Table of mean nearest-neighbour distance, work function, band gap and surface energy for films with (110) faces

Calculations with r2SCAN in VASP gave mean nearest-neighbour distance, work function, band gap and surface energy for 15 films with (110) faces, as tabulated below.

```
crystal,crystal structure,film,mean nearest-neighbour distance (Å),work function (eV),band gap (eV),surface energy (J/m²)
MgCuSb(110),half-Heusler,6.5 Å,2.6027,4.25,0.0,0.872
TiCu2AgW(110),I4mm,7.7 Å,2.5878,4.13,0.0,1.843
CdAg(110),CsCl type,7.0 Å,2.8976,4.33,0.0,0.775
TiRu(110),CsCl type,12.9 Å,2.6062,4.49,0.0,2.817
Al2CoNi(110),P4/mmm,6.0 Å,2.4222,4.87,0.0,2.074
ZnNi(110),P4/mmm,7.5 Å,2.4501,4.54,0.0,1.877
NiIrSiGe(110),Pmm2,6.8 Å,2.3744,4.73,0.0,1.019
AuSn(110),CsCl type,7.4 Å,2.9925,4.47,0.0,0.400
CdO(110),rock salt,8.3 Å,2.2968,4.91,0.0,1.502
MgIr2Si(110),Heusler,6.3 Å,2.5319,4.42,0.0,1.559
Ge3C2(110),Imm2,4.9 Å,1.9944,4.67,0.0,1.762
YIr(110),CsCl type,14.3 Å,2.9093,3.78,0.0,1.618
AlNiCu(110),I4mm,4.1 Å,2.4034,4.68,0.0,1.644
Mo(110),bcc,15.5 Å,2.6858,4.57,0.0,2.960
W3Mo4(110),C2/m,8.6 Å,2.6093,4.37,0.0,3.376
```

W3Mo4(110) has the highest surface energy, 3.376 J/m², and AuSn(110) the lowest, 0.400 J/m². Work function does not follow surface energy in any clear way across this table. YIr(110) (surface energy 1.618 J/m², work function 3.78 eV) and AlNiCu(110) (surface energy 1.644 J/m², work function 4.68 eV) match closely in surface energy but not in work function.